Surface energy and mean nearest-neighbour distance of films that contain antimony, calculated values

Using UPET with PET-MAD-S 1.6, the surface energy and mean nearest-neighbour distance were calculated for 13 films that contain antimony, and the results are collected below.

```
crystal,crystal structure,film,surface energy (J/m²),mean nearest-neighbour distance (Å)
RuSb2(010),Pnnm,10.0 Å,1.25,2.5941
NiSb(10-10),NiAs type,6.8 Å,0.92,2.5026
Al2SbP(11-20),R3m,6.2 Å,0.70,2.4205
Al5Sb2P3(11-20),R3m,8.2 Å,0.68,2.4039
Al2GaSb2As(010),Imm2,19.1 Å,0.67,2.5333
AlGa2Sb3(100),Imm2,6.5 Å,0.62,2.6429
In5SbAs3P(11-20),R3m,6.5 Å,0.60,2.6218
Al2GaInSb4(11-20),R3m,6.6 Å,0.58,2.6710
BiSb(010),P2_1/m,6.7 Å,0.55,2.8697
Ga2InSb3(010),Imm2,20.2 Å,0.53,2.6771
GaInSbAs(100),Pmm2,19.7 Å,0.47,2.5975
GaIn3Sb4(010),Cm,9.2 Å,0.47,2.7344
GaInSb2(11-20),P3m1,4.5 Å,0.39,2.6525
```

A larger mean nearest-neighbour distance is, for the most part, accompanied by a lower surface energy. The tendency does not hold for BiSb(010) and GaInSb2(11-20). Although BiSb(010) has a larger mean nearest-neighbour distance (2.8697 Å, against 2.6525 Å for GaInSb2(11-20)), its surface energy of 0.55 J/m² is higher than the 0.39 J/m² of GaInSb2(11-20). Averaged over the 6 crystals that contain indium, the surface energy is 0.51 J/m². For the remaining crystals the mean is 0.77 J/m². With mean nearest-neighbour distance values of 2.5941 Å and 2.5975 Å, RuSb2(010) and GaInSbAs(100) are close in this respect. Their surface energy, however, is 1.25 J/m² and 0.47 J/m² respectively. Of all entries, the surface energy is highest for RuSb2(010), at 1.25 J/m², and lowest for GaInSb2(11-20), at 0.39 J/m².